Each row holds one of 9 films with (10-10) faces, together with its minimum direct gap and electron affinity. The values come from PBE+D3(BJ) calculations run in GPAW. All structures were first relaxed with PBEsol, and these relaxed structures were used here.

```
crystal        crystal structure                     film  minimum direct gap (eV)  electron affinity (eV)
HgTe(10-10)               P3_121                   10.4 Å                    0.416                     4.4
GaSb(10-10)             wurtzite                    7.5 Å                    0.693                     4.0
ZnO(10-10)              wurtzite                   11.2 Å                    0.913                     4.9
BP(10-10)               wurtzite                   16.5 Å                    1.365                     4.5
LiGaS2(10-10)              P-3m1                   18.3 Å                    1.566                     4.8
GaP(10-10)              wurtzite                   10.0 Å                    1.607                     3.7
ZnS(10-10)              wurtzite                    9.8 Å                    2.350                     3.6
MgO(10-10)                     –  14 Å, Mg at the surface                    3.085                     2.5
Li2HCl(10-10)               R-3m                    3.8 Å                    3.922                     1.7
```

On the whole, electron affinity and minimum direct gap move in opposite directions: where the electron affinity is larger, the minimum direct gap tends to be smaller. Not every pair follows this. LiGaS2(10-10) has a larger electron affinity than GaSb(10-10), 4.8 eV against 4.0 eV, yet its minimum direct gap is larger: 1.566 eV against 0.693 eV. At the top end of the minimum direct gap range stands Li2HCl(10-10) with 3.922 eV. The bottom end is HgTe(10-10) with 0.416 eV.